The Young's modulus, volume per atom, minimum optical phonon frequency and Poisson's ratio of crystals that contain zirconium

Calculations with PET-OMat-S in UPET supplied the Young's modulus, volume per atom, minimum optical phonon frequency and Poisson's ratio of the 13 crystals that contain zirconium shown in the table.

| crystal | Young's modulus (GPa) | volume per atom (Å³) | min. optical phonon at Γ (cm⁻¹) | Poisson's ratio |
|---|---|---|---|---|
| ZrTi2N3 (Immm) | 344.67 | 10.550 | 161.5 | 0.27 |
| ZrTi3Si4 (Pm) | 221.37 | 15.704 | 159.4 | 0.24 |
| ZrMoH (Amm2) | 154.17 | 13.453 | 158.5 | 0.33 |
| ZrNbSiGe (R3m) | 123.14 | 18.825 | 149.3 | 0.34 |
| ZrW2Mo (P2/m) | 194.59 | 17.182 | 131.7 | 0.35 |
| ZrHfO4 (I-4m2) | 139.84 | 14.365 | 128.5 | 0.37 |
| ZrGeO4 (Pmn2_1) | 262.03 | 11.423 | 106.8 | 0.28 |
| ZrTa2Si6 (C222) | 281.78 | 15.308 | 104.1 | 0.21 |
| Zr3Hf (Cu3Au type) | 85.46 | 23.017 | 91.5 | 0.33 |
| Zr2Hf3CrN6 (P2/m) | 330.68 | 11.380 | 76.8 | 0.28 |
| Zr3Mn (P4/mmm) | 50.83 | 19.573 | 75.8 | 0.42 |
| Zr2TaP3 (I4/mmm) | 182.17 | 17.656 | 14.2 | 0.29 |
| SrZrO3 (cubic perovskite) | 223.41 | 14.539 | −70.1 | 0.26 |

In most pairs of crystals, the one whose Poisson's ratio is higher has the lower Young's modulus. Take Zr2Hf3CrN6 and ZrTi3Si4. The Poisson's ratio of Zr2Hf3CrN6 is higher, 0.28 against 0.24, but its Young's modulus, 330.68 GPa, is higher than that of ZrTi3Si4, 221.37 GPa. A mean Poisson's ratio of 0.26 applies to the 3 crystals that contain silicon, while the rest average 0.32. A negative entry in the phonon table stands for an imaginary frequency. Such a frequency means that the structure, in this form, is not stable.